# The density of states near the Fermi level and maximum atomic spin moment of point defects in crystals that contain titanium from calculations

For 10 point defects in crystals that contain titanium, we compute the density of states near the Fermi level and maximum atomic spin moment with r2SCAN, using the unnamed code, and collect the results in the table below. Before these calculations, we relax the crystal structures with PBE.

```
crystal     crystal structure                                      defect  DOS within 0.4 eV of the Fermi level (states/eV per atom)  max. spin moment of an atom (μB)
TiAl2CoPt2               Amm2                   W-doped, cell of 36 atoms                                                       0.52                             1.327
Ba2TiRuO6              P4/mmm                  Bi-doped, cell of 40 atoms                                                       0.20                             1.317
YTiSi                  P4/nmm            H interstitial, cell of 25 atoms                                                       0.60                             0.732
TiVSi4                   Amm2                  Mn-doped, cell of 36 atoms                                                       0.39                             2.632
Cs2TiPS                  Pmmm                  Ge-doped, cell of 25 atoms                                                       0.45                             0.987
TiTaAl4                  Amm2                  Fe-doped, cell of 36 atoms                                                       0.39                             2.589
Zr2HfTiSi4                 Pm                  Mn-doped, cell of 32 atoms                                                       0.34                             3.469
TiV3O8                     Cm  V vacancy (11-fold site), cell of 35 atoms                                                       0.20                             0.998
MgTiSnTe4                   –  Sn-on-Mg antisite, sheet, cell of 28 atoms                                                       0.45                             0.596
TiVO4                      Pc            O interstitial, cell of 37 atoms                                                       0.16                             0.924
```

Of all the crystals here, the H interstitial in YTiSi shows the highest density of states near the Fermi level, at 0.60 states/eV per atom, while the O interstitial in TiVO4 shows the lowest density of states near the Fermi level, at 0.16 states/eV per atom. The maximum atomic spin moment does not follow the density of states near the Fermi level in any clear way here. The mean density of states near the Fermi level is 0.19 states/eV per atom for the 3 crystals that contain oxygen, compared with 0.45 states/eV per atom for the rest of the table.